Films with (0001) faces that contain oxygen compared by minimum direct gap, mean nearest-neighbour distance and surface energy

For 8 films with (0001) faces that contain oxygen, we calculated the minimum direct gap, mean nearest-neighbour distance and surface energy with r2SCAN, using the unnamed plane-wave code. The results are collected in the table that follows.

```
crystal       crystal structure    film  minimum direct gap (eV)  mean nearest-neighbour distance (Å)  surface energy (J/m²)
Y2O3(0001)                P-3m1  17.4 Å                    4.854                                 2.27                  0.907
LiNbO3(0001)                R-3  18.9 Å                    4.438                                 1.92                  0.330
MgGeO3(0001)                R-3   4.6 Å                    4.083                                 1.89                  1.160
MgTiO3(0001)                R-3  18.5 Å                    4.030                                 1.89                  1.209
ScInO3(0001)                R-3  14.2 Å                    3.494                                 2.06                  1.372
Sc2O3(0001)                R-3c   4.8 Å                    3.465                                 1.95                  1.663
In2O3(0001)                R-3c   9.8 Å                    1.955                                 2.08                  1.359
MgNiO3(0001)                R-3   4.5 Å                    1.883                                 1.86                  1.182
```

No crystal here exceeds Y2O3(0001) in minimum direct gap, which reaches 4.854 eV, and none falls below MgNiO3(0001), at 1.883 eV. On the whole, the surface energy and the minimum direct gap move in opposite directions: where the surface energy is higher, the minimum direct gap is usually smaller. Compare ScInO3(0001) and MgNiO3(0001): the surface energy is higher for ScInO3(0001) (1.372 J/m², against 1.182 J/m²), while the minimum direct gap is larger (3.494 eV, against 1.883 eV).